Mean nearest-neighbour distance and density across crystals that contain tantalum

Here are 8 crystals that contain tantalum. Their mean nearest-neighbour distance and density were calculated with PET-OMat-S in UPET. Mean atomic mass comes straight from the formula, not from the calculations.

\begin{tabular}{lrrrr}
\hline
crystal & structure & mean nearest-neighbour distance (Å) & density (g/cm³) & mean atomic mass (u) \\
\hline
Zr2TaNbN4 & P-6m2 & 2.24 & 9.336 & 64.0 \\
ScTaN2 & P6\_3/mmc & 2.22 & 9.684 & 63.5 \\
TaIr5 & C2/m & 2.75 & 21.091 & 190.3 \\
Ta8Cr & I4/mmm & 2.79 & 15.739 & 166.6 \\
Ta2NbMoP4 & Pm & 2.50 & 8.788 & 84.3 \\
HfTa3O8 & C2/m & 2.04 & 9.645 & 70.8 \\
TaCr2 & P6\_3/mmc & 2.56 & 11.363 & 95.0 \\
Ta3Sn & Cu3Au type & 2.99 & 14.539 & 165.4 \\
\hline
\end{tabular}

The largest mean nearest-neighbour distance belongs to Ta3Sn (2.99 Å) and the smallest to HfTa3O8 (2.04 Å). The mean atomic mass and the mean nearest-neighbour distance tend to move together: higher mean atomic mass, larger mean nearest-neighbour distance. An exception: TaIr5 has a higher mean atomic mass than Ta3Sn (190.3 u, 165.4 u), and still its mean nearest-neighbour distance is smaller (2.75 Å, 2.99 Å).